This section collects median optical transition energy, reflectance at 589 nm and extinction coefficient at 193 nm for 11 crystals that contain selenium. The values are results of r2SCAN (shifted to the HSE06 gap) calculations carried out with VASP 6.6.1. Note on the table: the mean atomic mass follows from the formula and is not an output of the calculations.

| crystal | mean atomic mass (u) | median optical transition energy (eV) | reflectance at 589 nm (%) | extinction coefficient at 193 nm |
|---|---|---|---|---|
| CuSeCN (P6_3mc) | 42 | 6.69 | 13.91 | 1.181 |
| Ga2TeSeS (Cc) | 76 | 6.00 | 20.79 | 2.092 |
| In4Cu4SeS7 (Imm2) | 64 | 5.80 | 23.36 | 1.495 |
| MgAg2GeSe4 (I-4) | 79 | 5.67 | 24.58 | 1.290 |
| CdCu2SiSe4 (I-42m) | 73 | 5.62 | 24.94 | 1.784 |
| Mg2Ag4GeSnSe8 (C2) | 81 | 5.55 | 24.27 | 1.341 |
| MgAg2SnSe4 (I-4) | 84 | 5.45 | 23.97 | 1.380 |
| In4Cu4Se5S3 (Imm2) | 75 | 5.14 | 26.36 | 1.838 |
| Cu2SiSe3 (Cc) | 65 | 4.90 | 31.37 | 1.518 |
| ZnCu2GeSe4 (I-42m) | 73 | 4.81 | 31.12 | 1.648 |
| PbSe2 (Pbcn) | 122 | 3.45 | 31.11 | 2.162 |

At the upper end of the reflectance at 589 nm column stands Cu2SiSe3 with 31.37 %. At the lower end stands CuSeCN with 13.91 %. When the crystals are compared pairwise, the one with the higher reflectance at 589 nm mostly has the lower median optical transition energy. Against this trend, MgAg2GeSe4 has a higher reflectance at 589 nm than MgAg2SnSe4 (24.58 % versus 23.97 %), and still the median optical transition energy of MgAg2GeSe4 is higher: 5.67 eV against 5.45 eV. Although ZnCu2GeSe4 and PbSe2 are very close in reflectance at 589 nm, at 31.12 % and 31.11 %, their values of the median optical transition energy, 4.81 eV and 3.45 eV, are clearly apart.